The table lists minimum direct gaps for 14 crystals that contain indium, calculated with WC in GPAW 26.7.0. All crystal structures had been relaxed with PBEsol before these calculations. The mean atomic mass follows directly from each formula and is not an output of the calculations.

| crystal | minimum direct gap (eV) | mean atomic mass (u) |
|---|---|---|
| GaInHgTe4 (Aem2) | 0.274 | 127.9 |
| GaInP2 (P3m1) | 0.621 | 61.6 |
| Al2GaIn2As5 (Imm2) | 0.493 | 72.8 |
| YAl2InN4 (C2/m) | 2.002 | 39.2 |
| Al2GaIn2Sb5 (Imm2) | 0.299 | 96.2 |
| Al2GaIn2P5 (Cm) | 1.606 | 50.8 |
| GaIn2P3 (Imm2) | 0.793 | 65.4 |
| LiIn2AgTe4 (I-4) | 0.792 | 106.9 |
| Al2GaIn2P5 (Imm2) | 1.419 | 50.8 |
| AlInP2 (P3m1) | 1.329 | 50.9 |
| InP (zinc blende) | 0.531 | 72.9 |
| Li3InH8N4 (I-4) | 1.241 | 12.5 |
| GaInHgS4 (Aem2) | 0.789 | 73.3 |
| Ga5InN6 (Cm) | 1.223 | 45.6 |

The minimum direct gap is largest for YAl2InN4 (2.002 eV) and smallest for GaInHgTe4 (0.274 eV). A larger minimum direct gap generally goes with a lower mean atomic mass here, though not in every case. The tendency fails for LiIn2AgTe4 compared with Al2GaIn2As5. Its minimum direct gap is larger (0.792 eV against 0.493 eV), but its mean atomic mass is higher (106.9 u against 72.8 u). The series Al2GaIn2P5 (Imm2) 1.419 eV, Al2GaIn2As5 0.493 eV, Al2GaIn2Sb5 0.299 eV shows the minimum direct gap decreasing steadily as the changing element moves down its group.